Calculated values of lattice parameter a and formation energy for a set of crystals of space group P3m1 that contain carbon

The table below lists the lattice parameter a and formation energy of 17 crystals of space group P3m1 that contain carbon, all calculated with PBEsol in GPAW.

```
crystal      a (Å)  formation energy (eV/atom)
SiSnPbC       3.42                      0.6275
Si5Pb3C4      3.36                      0.7166
Ti4Ge2SnC3    3.30                      0.1074
Zr3Nb3C4      3.21                     -0.5871
Hf3Nb3Al2C4   3.20                     -0.7349
WGeC2         3.18                      0.5346
Si5SnPbC5     3.16                      0.2006
NbSi2C3       3.16                      0.0318
Si5C3         3.15                      0.2359
ZrSi5C6       3.14                     -0.1234
TiTaNbC3      3.12                     -0.7718
Ta3Mo3Si2C4   3.10                     -0.4244
TaNbVC3       3.09                     -0.5742
NbWMoC3       3.09                     -0.1464
SiSn4C3       3.08                      1.0349
Ge3Sn2C7      3.03                      0.9977
TiMo3CN3      2.85                     -0.6529
```

The highest formation energy in this set belongs to SiSn4C3 (1.0349 eV/atom). The lowest belongs to TiTaNbC3 (-0.7718 eV/atom). If you compare lattice parameter a with formation energy row by row, no consistent trend shows up. The mean formation energy is 0.5936 eV/atom for the 5 crystals that contain tin and -0.2080 eV/atom for all the others.